# Computed defect formation energy, maximum gap near the Fermi level and maximum shift of a host atom for point defects in crystals that contain potassium

Listed here are the defect formation energy, maximum gap near the Fermi level and maximum shift of a host atom of 8 point defects in crystals that contain potassium. Each value was computed with PBEsol in VASP 6.6.1.

| crystal | crystal structure | defect | defect formation energy (eV) | max. gap near the Fermi level (eV) | max. shift of a host atom (Å) |
|---|---|---|---|---|---|
| K6MnSe4 | P6_3mc | Se vacancy (7-fold site), cell of 43 atoms | 3.999 | 0.843 | 0.128 |
| K2Sn2O3 | I2_13 | K interstitial, cell of 29 atoms | 2.867 | 1.109 | 0.493 |
| K4Br2O | I4/mmm | K vacancy (14-fold site), cell of 34 atoms | 1.988 | 1.338 | 0.349 |
| K2TaNbO6 | P4/mmm | Nb-on-Ta antisite, cell of 40 atoms | 0.612 | 1.561 | 0.005 |
| K3TaNb2O9 | Amm2 | H interstitial, cell of 31 atoms | 0.436 | 1.794 | 0.239 |
| KH2Br3O | Pc | Br vacancy (site 3 of 3), cell of 27 atoms | 1.164 | 1.886 | 1.089 |
| KH | rock salt | K vacancy, cell of 31 atoms | 3.128 | 3.291 | 0.192 |
| K2ZrO3 | Pnma | O interstitial, cell of 25 atoms | 0.059 | 3.569 | 0.382 |

The Br vacancy in KH2Br3O has the largest maximum shift of a host atom in the table, 1.089 Å. The Nb-on-Ta antisite in K2TaNbO6 has the smallest maximum shift of a host atom, 0.005 Å. In this table, the maximum shift of a host atom does not clearly track the maximum gap near the Fermi level.

Each defect is neutral. Its energy assumes atoms are exchanged with the pure elements.